Results for crystals of space group R3m: Fermi velocity and density of states near the Fermi level

We calculated the Fermi velocity and density of states near the Fermi level of 8 crystals of space group R3m with PBE in GPAW 26.7.0 and give the results in the table. Before these calculations, the structures had been relaxed with r2SCAN. The mean atomic mass is read off the formula, so it does not depend on the calculations.

| crystal | mean atomic mass (u) | mean Fermi velocity (×10⁵ m/s) | DOS within 0.2 eV of the Fermi level (states/eV per atom) |
|---|---|---|---|
| ZrHfCN | 73.9 | 8.330 | 0.2 |
| TaNbSiC | 78.5 | 4.812 | 0.7 |
| ZnGeAs2 | 72.0 | 4.669 | 0.2 |
| InBSb2 | 92.3 | 4.288 | 0.2 |
| TiVCN | 31.2 | 4.188 | 0.4 |
| HfVCN | 63.9 | 3.919 | 0.5 |
| TiNbSiC | 45.2 | 3.895 | 0.6 |
| NbVSiC | 46.0 | 3.355 | 0.9 |

Crystals with a higher Fermi velocity mostly have a higher mean atomic mass as well, though not in every case. This does not hold for ZrHfCN against InBSb2. With 8.330 ×10⁵ m/s its Fermi velocity is higher than the 4.288 ×10⁵ m/s of InBSb2, but its mean atomic mass is lower: 73.9 u compared with 92.3 u.